## Calculated electron affinity and minimum direct gap for films with (010) faces

The table below lists 9 films with (010) faces with their electron affinity and minimum direct gap, all of them calculated with HSE06@PBE in GPAW 26.7.0. All crystal structures had been relaxed with r2SCAN before these calculations were run.

| crystal | crystal structure | film | electron affinity (eV) | minimum direct gap (eV) |
|---|---|---|---|---|
| CaF2(010) | Pmc2_1 | 16.7 Å | 1.63 | 8.05 |
| AlGa4As5(010) | Cm | 4.0 Å | 3.39 | 2.48 |
| ZnBeHgTe3(010) | Cm | 6.4 Å | 3.36 | 2.30 |
| Mg2Zn4Te3S3(010) | Cm | 6.2 Å | 3.12 | 3.39 |
| AlBN2(010) | Cm | 6.7 Å | 2.55 | 3.32 |
| KSb2(010) | C2/m | 8.4 Å | 3.44 | 0.69 |
| ZnCdSeS(010) | Pmc2_1 | 7.0 Å | 3.75 | 2.66 |
| InAgS2(010) | Pna2_1 | 16.3 Å | 4.62 | 1.93 |
| Al4AsP3(010) | Cm | 3.9 Å | 3.42 | 3.08 |

If you run down the column, CaF2(010) has the largest minimum direct gap at 8.05 eV, and KSb2(010) has the smallest at 0.69 eV. On the whole, the larger the minimum direct gap, the smaller the electron affinity, as a rule rather than without fail. Compare ZnCdSeS(010) with ZnBeHgTe3(010). The minimum direct gap is larger for ZnCdSeS(010) (2.66 eV against 2.30 eV), but the electron affinity of ZnCdSeS(010) is larger (3.75 eV against 3.36 eV).